# Table of formation energy and volume per atom for crystals that contain tin

We calculated the formation energy and volume per atom of 9 crystals that contain tin. The method was optB88-vdW, and the program was VASP 6.6.1.

```
crystal,formation energy (eV/atom),volume per atom (Å³)
GeSnO4 (I4_1md),-1.83,11.087
Li2BeSnS4 (I-4),-1.14,19.831
MoSnS4 (P-6m2),-0.56,20.474
NbSnS4 (P-6m2),-0.71,21.311
GeSnSe4 (P2/m),-0.22,25.029
LaRhSn3 (I4mm),-0.65,25.490
Sn4TeSeS2 (C2/m),-0.49,27.500
Si3Sn5 (P-43m),0.15,30.056
LiSnBi (half-Heusler),-0.11,32.285
```

Crystals with a larger volume per atom mostly have a higher formation energy as well. There are exceptions. MoSnS4 and NbSnS4 are a counterexample. With 21.311 Å³ against 20.474 Å³, NbSnS4 has the larger volume per atom. But its formation energy is lower: -0.71 eV/atom, against -0.56 eV/atom for MoSnS4. The volume per atom ranges from 11.087 Å³ for GeSnO4 to 32.285 Å³ for LiSnBi.